Crystals that contain sulfur compared by densities of states near the Fermi level

We calculate the densities of states near the Fermi level of 11 crystals that contain sulfur. We use PBEsol and run the calculations in FLEUR MaX-R8.1. The table below shows the results. All structures are first relaxed with r2SCAN. Only then do we compute the values. The formula fixes the mean atomic mass. The calculations do not produce it.

```
crystal,mean atomic mass (u),DOS within 0.2 eV of the Fermi level (states/eV per atom)
VS (WC type),41.5,0.760
Hf6FeTeS (P-6),142.9,0.682
NbS (NiAs type),62.5,0.675
LaS (rock salt),85.5,0.594
SrPdS2O (Cmcm),54.8,0.471
YS (rock salt),60.5,0.456
Mg3Cu2P2S (P4/mmm),36.8,0.428
Sc2GeS (R-3m),48.7,0.293
Cd2SnPbS4 (Cmmm),84.9,0.177
CdSnTeS (R3m),97.7,0.091
Au3PS4 (I-42m),93.8,0.077
```

We find no clear link between the density of states near the Fermi level and the mean atomic mass in these crystals. Au3PS4 shows the lowest density of states near the Fermi level, 0.077 states/eV per atom. VS shows the highest, 0.760 states/eV per atom.